# A table of change in volume per atom and distance to the site's neighbours for point defects in crystals that contain selenium

The table below collects the change in volume per atom and distance to the site's neighbours of 9 point defects in crystals that contain selenium, all of them calculated with PBE+D3(BJ) in GPAW.

```
crystal     crystal structure                                                                defect  change in volume (%)  mean distance to neighbours (Å)
Se                     P3_221                                                               3.7% Te                 1.464                           2.6231
HfSeS                    P3m1                                            Bi-doped, cell of 45 atoms                 1.369                           2.8554
MoSeS                    P3m1                                            Bi-doped, cell of 36 atoms                 1.115                           2.8929
WTeSe                    P3m1                                                                25% Bi                 0.280                           2.9527
W3Se2S4                  P3m1                                            Cl-doped, cell of 36 atoms                -0.035                           2.5239
Mo2TeSe2S                P3m1  Cl-doped, +1.6% biaxial strain in the (0001) plane, cell of 24 atoms                -0.220                           2.4810
Ga3InSe2S2               P3m1                                            Fe-doped, cell of 32 atoms                -0.965                           2.4498
Ga2TeSe                  P3m1                                                                25% As                -1.085                           2.4612
In4TeSe2S                P3m1                                                                 25% P                -1.092                           2.4975
```

The distances to the site's neighbours range from 2.4498 Å for Fe-doped Ga3InSe2S2 up to 2.9527 Å for WTeSe with 25% Bi. The change in volume per atom broadly follows the distance to the site's neighbours, so that crystals whose distance to the site's neighbours is larger tend to have a change in volume per atom that is larger too. The tendency does not hold everywhere. Compared with Se with 3.7% Te, WTeSe with 25% Bi has the larger distance to the site's neighbours (2.9527 Å against 2.6231 Å) but a change in volume per atom that is smaller, 0.280 % against 1.464 %.